**Mean nearest-neighbour distance, electron affinity and minimum direct gap of films that contain chlorine**

The table lists the mean nearest-neighbour distance, electron affinity and minimum direct gap of 13 films that contain chlorine, all calculated with PBE in VASP.

| crystal | crystal structure | film | mean nearest-neighbour distance (Å) | electron affinity (eV) | minimum direct gap (eV) |
|---|---|---|---|---|---|
| CsRbPtCl6(110) | F-43m | 3.7 Å | 2.589 | 4.33 | 2.29 |
| GaCuPCl(11-20) | R3m | 5.8 Å | 2.263 | 4.30 | 1.35 |
| Mg2ClF3(100) | – | 9 Å, Cl at the surface | 2.064 | 3.88 | 3.37 |
| AgCl(001) | rock salt | 8.4 Å | 2.775 | 4.43 | 2.51 |
| RbLaCl4(11-20) | R-3m | 7.6 Å | 2.879 | 3.17 | 3.93 |
| Rb2KCl3(110) | – | 8 Å, Rb at the surface | 3.309 | 1.17 | 4.12 |
| CsCl(001) | – | 11 Å, Cs at the surface | 3.508 | 1.16 | 4.62 |
| KCl(110) | CsCl type | 10.9 Å | 3.280 | 1.37 | 4.20 |
| CsMgICl2(11-20) | – | 7 Å, I at the surface | 2.784 | 2.51 | 3.44 |
| KNaCl2(11-20) | R-3m | 6.4 Å | 2.863 | 1.72 | 4.09 |
| Rb2TiCl6(111) | Fm-3m | 11.8 Å | 2.615 | 4.48 | 2.26 |
| K2NaCl3(110) | I4/mmm | 12.4 Å | 2.933 | 1.43 | 4.82 |
| K4NaCl5(11-20) | R-3m | 4.4 Å | 2.898 | 1.58 | 4.53 |

At the top of the range in electron affinity stands Rb2TiCl6(111) with 4.48 eV. At the bottom stands CsCl(001) with 1.16 eV. On the whole, the minimum direct gap falls as the electron affinity rises: where the electron affinity is larger, the minimum direct gap is mostly smaller.

AgCl(001) and GaCuPCl(11-20) run against this trend: AgCl(001) has the larger electron affinity (4.43 eV against 4.30 eV), yet its minimum direct gap is larger, 2.51 eV against 1.35 eV. Another pair runs against the tendency. Although K2NaCl3(110) shows the larger electron affinity (1.43 eV, compared with 1.17 eV for Rb2KCl3(110)), its minimum direct gap of 4.82 eV is larger than that of Rb2KCl3(110) (4.12 eV). A mean electron affinity of 1.45 eV characterizes the 5 crystals that contain potassium, while the remaining crystals average 3.53 eV.